**Net spin moments per atom computed for crystals of space group Pmmn**

Below are the net spin moments per atom of 10 crystals of space group Pmmn. The calculations used PBEsol as implemented in SIESTA. Unlike the other columns, the mean atomic mass is fixed by the formula alone.

| crystal | net moment per atom (μB) | mean atomic mass (u) |
|---|---|---|
| CrFeTe2 | 1.3 | 90.76 |
| BaFe2S2O | 1.3 | 54.86 |
| CoNi | 1.2 | 58.81 |
| FeNi3 | 1.1 | 57.98 |
| CaFe2S2O | 1.1 | 38.65 |
| TaMn | 1.0 | 117.94 |
| NiPt | 0.5 | 126.89 |
| NaCoO2 | 0.2 | 28.48 |
| NiCu | 0.1 | 61.12 |
| LiMnO2 | 0.0 | 23.47 |

Averaged over the 4 crystals that contain iron, the net spin moment per atom is 1.2 μB. For the rest it is 0.5 μB. In this table the mean atomic mass and the net spin moment per atom show no clear relation.